### Table of formation energy, density and mean nearest-neighbour distance for crystals that contain germanium

I ran LDA calculations in GPAW 26.7.0 for 10 crystals that contain germanium and collected their formation energy, density and mean nearest-neighbour distance in the table below. The mean atomic mass in the table is not a calculated result. It follows directly from the chemical formula.

```
crystal	mean atomic mass (u)	formation energy (eV/atom)	density (g/cm³)	mean nearest-neighbour distance (Å)
SrGe2 (P6/mmm)	77.6	-0.50	5.4	2.80
GeBi2S4 (I-4m2)	88.4	-0.34	6.3	2.69
TiVGe2 (P-6m2)	61.0	-0.37	7.0	2.59
SiGe7Sn4 (P3m1)	84.3	0.09	5.5	2.52
Zr3Co3Si2Ge (P-6)	64.4	-0.86	7.5	2.49
SiGe2Sn (Pmm2)	73.0	0.08	5.0	2.47
NbGe2B (P3m1)	62.2	0.23	6.4	2.27
Si4GeC (C222_1)	32.8	0.11	3.4	2.07
TaGeC2 (P6_3mc)	69.4	0.39	9.0	2.01
GeB4 (R-3m)	23.2	0.31	4.1	1.84
```

The formation energy ranges from −0.86 eV/atom for Zr3Co3Si2Ge to 0.39 eV/atom for TaGeC2. Mean nearest-neighbour distance and formation energy broadly move in opposite directions. Most crystals with a larger mean nearest-neighbour distance have a lower formation energy. I find that GeBi2S4 and Zr3Co3Si2Ge break the tendency. GeBi2S4 has the larger mean nearest-neighbour distance (2.69 Å to 2.49 Å), while its formation energy, −0.34 eV/atom, is higher than that of Zr3Co3Si2Ge, −0.86 eV/atom. A close match in mean nearest-neighbour distance does not mean a close match in formation energy. Zr3Co3Si2Ge (2.49 Å) and SiGe2Sn (2.47 Å) show this, with formation energies of −0.86 eV/atom and 0.08 eV/atom.

Measured volumes are usually slightly larger than those from LDA, so measured densities are usually slightly lower.